Density of states near the Fermi level and defect formation energy of point defects in crystals that contain germanium

For 11 point defects in crystals that contain germanium, the density of states near the Fermi level and defect formation energy given below were obtained from PBE calculations performed with VASP 6.6.1.

```
crystal      crystal structure                                                      defect  DOS within 0.4 eV of the Fermi level (states/eV per atom)  defect formation energy (eV)
Si2Ge3Pb                  P3m1                           Ge interstitial, cell of 25 atoms                                                       0.22                          0.91
Si3Ge4Sn                  P3m1                  Ge vacancy (site 4 of 4), cell of 31 atoms                                                       0.20                          2.87
BeGeAsP                     Pm           Be-on-Ge antisite (site 2 of 2), cell of 32 atoms                                                       0.19                          0.38
MnCo2Ge                Heusler                                Ge vacancy, cell of 31 atoms                                                       0.53                          3.36
Ge5C                     P-62m                                 C vacancy, cell of 35 atoms                                                       0.18                          0.35
NiPt3Si3Ge                  Pm                            H interstitial, cell of 33 atoms                                                       0.30                          1.13
Ti2SiGe                   Pmmm                  Ti vacancy (site 1 of 2), cell of 31 atoms                                                       0.70                          1.90
Ti4Co7Ge6                Im-3m                         Co-on-Ge antisite, cell of 34 atoms                                                       0.70                          1.33
Co2Ni2Si7Ge               Fmm2                  Si vacancy (site 3 of 5), cell of 23 atoms                                                       0.34                          1.95
SiGe2Sn                    R3m                         Ge-on-Si antisite, cell of 28 atoms                                                       0.08                         -0.16
Si2GeC                    Pmm2  C-on-Si antisite (next to 2 Ge and 2 Si), cell of 32 atoms                                                       0.11                          0.01
```

The defect formation energy ranges from -0.16 eV for the Ge-on-Si antisite in SiGe2Sn to 3.36 eV for the Ge vacancy in MnCo2Ge. For most of the crystals, a higher density of states near the Fermi level goes together with a higher defect formation energy. An exception is the Co-on-Ge antisite in Ti4Co7Ge6: its density of states near the Fermi level (0.70 states/eV per atom) is higher than that of the Ge vacancy in Si3Ge4Sn (0.20 states/eV per atom), yet its defect formation energy (1.33 eV) is lower than that of the Ge vacancy in Si3Ge4Sn (2.87 eV). The energies of the neutral defects studied here correspond to the exchange of atoms with the pure elements.